### Worked example: lattice parameter c, formation energy, density and lattice parameter b of crystals of space group Pna2_1

A table of 7 crystals of space group Pna2_1 is given below, with the lattice parameter c, formation energy, density and lattice parameter b of each. These quantities were computed with LDA, and CP2K 2026.2 was used for the calculations.

| crystal | c (Å) | formation energy (eV/atom) | density (g/cm³) | b (Å) |
|---|---|---|---|---|
| MgZnO2 | 5.14 | −2.19 | 4.34 | 6.4476 |
| MgSiN2 | 4.98 | −1.50 | 3.18 | 6.4248 |
| GaCuO2 | 5.40 | −1.37 | 6.07 | 6.3830 |
| MgGeN2 | 5.14 | −0.91 | 4.52 | 6.5633 |
| CdSiN2 | 5.23 | −0.89 | 6.04 | 6.6320 |
| MgSiP2 | 6.30 | −0.41 | 2.32 | 7.9847 |
| MgSiAs2 | 6.55 | −0.29 | 3.65 | 8.2509 |

For MgSiAs2, the lattice parameter b is largest in the table, at 8.2509 Å. For GaCuO2, it is smallest, at 6.3830 Å. It can be seen that lattice parameter b and formation energy mostly rise together: the crystals with a larger lattice parameter b usually have a higher formation energy. The trend does not hold everywhere. Compared with GaCuO2, MgZnO2 has a larger lattice parameter b (6.4476 Å against 6.3830 Å), but its formation energy is lower (−2.19 eV/atom against −1.37 eV/atom). When the mean lattice parameter b is taken separately, 7.3231 Å is obtained for the 4 crystals that contain silicon and 6.4646 Å for the others.